For this part of the report we calculated the density of states near the Fermi level and defect formation energy of 13 point defects in crystals that contain zirconium using PBEsol in the unnamed plane-wave code, and the results are collected in the table.

<table>
<tr><th>crystal</th><th>crystal structure</th><th>defect</th><th>DOS within 0.4 eV of the Fermi level (states/eV per atom)</th><th>defect formation energy (eV)</th></tr>
<tr><td>ZrHf3Mo8</td><td>R3m</td><td>Hf vacancy (next to 3 Hf, 12 Mo and 1 Zr), cell of 35 atoms</td><td>0.726</td><td>5.771</td></tr>
<tr><td>Zr2PtIr3Si4</td><td>P-4m2</td><td>Zr interstitial, cell of 31 atoms</td><td>0.429</td><td>4.381</td></tr>
<tr><td>Zr2HfTi3N6</td><td>Cm</td><td>Ti vacancy (site 1 of 3), cell of 35 atoms</td><td>0.332</td><td>3.269</td></tr>
<tr><td>ZrH</td><td>P4_2/mmc</td><td>Zr vacancy, cell of 31 atoms</td><td>0.555</td><td>2.814</td></tr>
<tr><td>Zr2Al3Au</td><td>R-3m</td><td>Al vacancy, cell of 47 atoms</td><td>0.772</td><td>2.683</td></tr>
<tr><td>ZrTaTe2Se2</td><td>P2/m</td><td>Te-on-Ta antisite, cell of 24 atoms</td><td>0.445</td><td>2.580</td></tr>
<tr><td>Zr4CN3</td><td>C2/m</td><td>C-on-N antisite (site 2 of 2), cell of 32 atoms</td><td>0.282</td><td>2.443</td></tr>
<tr><td>Zr8C3N5</td><td>Cm</td><td>C-on-N antisite (site 5 of 5), cell of 32 atoms</td><td>0.263</td><td>2.088</td></tr>
<tr><td>ZrTiSi4</td><td>Amm2</td><td>Si vacancy (site 4 of 4), cell of 29 atoms</td><td>0.298</td><td>1.769</td></tr>
<tr><td>ZrTaCu</td><td>I4mm</td><td>Zr-on-Cu antisite, cell of 27 atoms</td><td>0.915</td><td>1.417</td></tr>
<tr><td>ZrAl3</td><td>I4/mmm</td><td>Zr vacancy, cell of 39 atoms</td><td>0.292</td><td>0.796</td></tr>
<tr><td>Zr2Ta5C7</td><td>C2/m</td><td>C vacancy (site 2 of 4), cell of 27 atoms</td><td>0.304</td><td>0.568</td></tr>
<tr><td>Zr6ZnSb2</td><td>P-62m</td><td>H interstitial, cell of 28 atoms</td><td>0.648</td><td>-0.880</td></tr>
</table>

The Zr-on-Cu antisite in ZrTaCu comes out with the highest density of states near the Fermi level in the table, 0.915 states/eV per atom, while the C-on-N antisite in Zr8C3N5 has the lowest, 0.263 states/eV per atom. We looked for a link between the density of states near the Fermi level and the defect formation energy, but in this table there is no clear one. We split the table into the 3 crystals that contain carbon and the others. The mean density of states near the Fermi level is 0.283 states/eV per atom for the first group and 0.541 states/eV per atom for the second.

Every defect is neutral, and the energies count atoms as coming from or going to the pure elements.